# Data brief on point defects in crystals that contain molybdenum: change in volume per atom, distance to the site's neighbours and density of states near the Fermi level

For 16 point defects in crystals that contain molybdenum, I give the change in volume per atom, distance to the site's neighbours and density of states near the Fermi level below. These are calculated values, obtained with PBE as implemented in GPAW 26.7.0.

| crystal | crystal structure | defect | change in volume (%) | mean distance to neighbours (Å) | DOS within 0.4 eV of the Fermi level (states/eV per atom) |
|---|---|---|---|---|---|
| Mo3PC2 | R32 | B-doped, cell of 24 atoms | 0.5 | 2.3152 | 0.27 |
| W3MoSi5Ge3 | Cm | 16.7% Zn | -0.1 | 2.6802 | 0.27 |
| Mo | bcc | W-doped, cell of 32 atoms | 0.1 | 2.7396 | 0.67 |
| MoSi2C3 | P3m1 | 25% Sb | 18.5 | 2.3994 | 0.44 |
| AlMo3 | Pm-3n | Ga-doped, cell of 32 atoms | 0.0 | 2.7782 | 0.46 |
| MoGe2 | I4/mmm | Bi-doped, cell of 27 atoms | 3.0 | 2.8420 | 0.30 |
| NbMoCN | R3m | 25% O | 1.5 | 2.3644 | 0.40 |
| Ti3Al2Mo3C4 | P3m1 | 11.1% Mn | -0.5 | 2.0432 | 0.45 |
| WMoAsP3 | Cm | 25% Se | 0.5 | 2.5929 | 0.40 |
| TaWMo2 | Heusler | Nb-doped, cell of 32 atoms | 0.4 | 2.7929 | 0.49 |
| WMoB4 | P-6m2 | 16.7% V | -0.8 | 2.3132 | 0.29 |
| WMoSi2Ge2 | P4mm | Nb-doped, cell of 24 atoms | 0.9 | 2.7010 | 0.24 |
| MoSiC2 | R3m | 25% Ta | 1.4 | 2.1142 | 0.42 |
| MoH | P4_2/mmc | 12.5% F | 6.7 | 2.0869 | 0.49 |
| TiMoCS | P-6m2 | 25% P | -0.6 | 2.5355 | 0.50 |
| Al2Mo4CN | P-3m1 | 25% Zn | -0.4 | 2.8789 | 0.71 |

I find no clear link between the density of states near the Fermi level and the distance to the site's neighbours for these crystals. Averaged over the 3 crystals that contain germanium, the distance to the site's neighbours is 2.7411 Å, against 2.4580 Å for the rest.